A look at effective electron mass and minimum direct gap in crystals that contain tantalum

For 11 crystals that contain tantalum, we calculated the effective electron mass and minimum direct gap with mBJ, using VASP, and gathered the results in the table. Before these calculations, the structures had been relaxed with r2SCAN. One property here is not a result of the calculations at all: the mean atomic mass follows from the formula alone.

```
crystal	structure	mean atomic mass (u)	electron mass (mₑ)	minimum direct gap (eV)
Na3TaO8	I-42m	31	5.1	5.6
Sc2TaNbO8	P2	41	2.0	4.4
LaTaO4	P-4m2	64	1.0	3.9
Ta2Pb3O8	C2	85	0.9	4.2
Ta2O5	Pbam	63	0.8	4.3
LiTaN2	R-3m	54	0.8	2.8
Ta2O5	Pmm2	63	0.7	4.0
ScTaPb2O6	Pmm2	74	0.4	3.8
ScTaPb2O6	C2/m	74	0.4	3.5
TaIrSn	half-Heusler	164	0.3	1.7
TaIrGe	half-Heusler	149	0.3	1.8
```

Look down the table and a trend appears: crystals whose minimum direct gap is larger usually have an effective electron mass that is larger. Compare Ta2O5 (Pbam) with LaTaO4. Ta2O5 (Pbam) has a larger minimum direct gap, 4.3 eV against 3.9 eV, and still its effective electron mass, at 0.8 mₑ, is smaller than that of LaTaO4, at 1.0 mₑ. Na3TaO8 has the largest minimum direct gap in the table, at 5.6 eV, and TaIrSn the smallest, at 1.7 eV.